## Point defects in crystals that contain lanthanum: maximum gap near the Fermi level and maximum atomic spin moment

For 10 point defects in crystals that contain lanthanum, the table gives the maximum gap near the Fermi level and maximum atomic spin moment as obtained from LDA calculations carried out with CP2K. Before these calculations, the structures were relaxed with a different method, r2SCAN.

```
crystal   crystal structure                               defect  max. gap near the Fermi level (eV)  max. spin moment of an atom (μB)
La3ScO6                Amm2                              16.7% F                               3.073                               0.3
LaYP2O8               I-4m2                               25% Ge                               4.912                               0.1
LaGaS2O                Pbcm           As-doped, cell of 40 atoms                               1.487                               0.5
LaTlSe2                R-3m  Se-on-Tl antisite, cell of 28 atoms                               1.044                               1.9
CsLaS2                 R-3m            P-doped, cell of 28 atoms                               1.557                               0.7
LaVO4              I4_1/amd                              4.17% N                               1.864                               0.8
CaLaAlO4               I4mm           Zn-doped, cell of 35 atoms                               2.778                               0.1
KLaTi2O6             P4/mmm                              8.33% N                               0.810                               0.7
LaBr3                P6_3/m            S-doped, cell of 24 atoms                               2.741                               0.8
LaAlO3                 R-3c           Hg-doped, cell of 70 atoms                               3.235                               0.2
```

- Of the crystals listed, LaYP2O8 with 25% Ge has the largest maximum gap near the Fermi level, 4.912 eV, and KLaTi2O6 with 8.33% N the smallest, 0.810 eV.
- As a rule, though not always, a crystal with a larger maximum atomic spin moment has a smaller maximum gap near the Fermi level.
- S-doped LaBr3 and As-doped LaGaS2O go against this trend. S-doped LaBr3 has the larger maximum atomic spin moment of the two (0.8 μB against 0.5 μB), yet its maximum gap near the Fermi level, 2.741 eV, is larger than that of As-doped LaGaS2O, 1.487 eV.
- Another case of this kind is LaVO4 with 4.17% N compared with KLaTi2O6 with 8.33% N. Although the maximum atomic spin moment of LaVO4 with 4.17% N (0.8 μB) is larger than that of KLaTi2O6 with 8.33% N (0.7 μB), the maximum gap near the Fermi level of LaVO4 with 4.17% N (1.864 eV) is larger than that of KLaTi2O6 with 8.33% N (0.810 eV).